### Films with (111) faces that contain copper: mean nearest-neighbour distance, surface energy and work function

Calculations with PBEsol, carried out in Quantum ESPRESSO 7.5, yielded the mean nearest-neighbour distance, surface energy and work function of the 8 films with (111) faces that contain copper shown in the table.

| crystal | crystal structure | film | mean nearest-neighbour distance (Å) | surface energy (J/m²) | work function (eV) |
|---|---|---|---|---|---|
| Al3Cu(111) | Cu3Au type | 11.2 Å | 2.661 | 0.926 | 4.01 |
| CuAu3(111) | Cu3Au type | 9.2 Å | 2.746 | 1.085 | 5.13 |
| Cu3Ag(111) | Cu3Au type | 8.6 Å | 2.559 | 1.365 | 4.85 |
| Cu3Au(111) | Cu3Au type | 8.6 Å | 2.576 | 1.428 | 5.02 |
| Cu(111) | fcc | 12.3 Å | 2.513 | 1.624 | 5.02 |
| Cu3Pd(111) | Cu3Au type | 8.4 Å | 2.551 | 1.656 | 4.97 |
| Cu3Pt(111) | Cu3Au type | 10.6 Å | 2.568 | 1.742 | 5.18 |
| CuRu3(111) | Cu3Au type | 6.5 Å | 2.596 | 2.115 | 5.14 |

Values of work function extend from 4.01 eV, calculated for Al3Cu(111), up to 5.18 eV, calculated for Cu3Pt(111). Crystals with a larger work function tend to have a higher surface energy as well.

One departure is seen for CuAu3(111), whose work function of 5.13 eV is larger than the 4.97 eV of Cu3Pd(111), while its surface energy of 1.085 J/m² is lower than the 1.656 J/m² of Cu3Pd(111). CuAu3(111) and CuRu3(111) have nearly the same work function (5.13 eV and 5.14 eV), but clearly different values of surface energy (1.085 J/m² and 2.115 J/m²).